This table covers net spin moments per atom for 7 crystals that contain selenium. The numbers come from calculations. They were run in SIESTA with PBEsol. The structures came from an earlier relaxation. That relaxation used LDA. The atomic mass values are not results of the calculations. They follow from the composition in the formula.

| crystal | mean atomic mass (u) | net moment per atom (μB) |
|---|---|---|
| CrAgTeSe (R3m) | 92 | 0.8 |
| La2AlRuSe6 (P4/mmm) | 88 | 0.1 |
| Fe2CuSe4 (spinel) | 70 | 0.3 |
| Cr2CuSe4 (spinel) | 69 | 0.7 |
| V2CuSe4 (spinel) | 69 | 0.4 |
| MnPdSeO (Cm) | 64 | 0.0 |
| CrPdSeO (Cm) | 63 | 0.0 |

Fe2CuSe4 and Cr2CuSe4 are close in mean atomic mass, with 70 u and 69 u. They differ clearly in net spin moment per atom. The values are 0.3 μB and 0.7 μB. The mean atomic mass and the net spin moment per atom tend to rise together. A higher mean atomic mass usually comes with a larger net spin moment per atom. Some crystals may not follow. An exception is La2AlRuSe6 compared with Cr2CuSe4. Its mean atomic mass is higher: 88 u versus 69 u. Its net spin moment per atom is smaller: 0.1 μB versus 0.7 μB. Consider the crystals that contain chromium. There are 3 of them. On average their net spin moment per atom is 0.5 μB, against 0.2 μB for the others.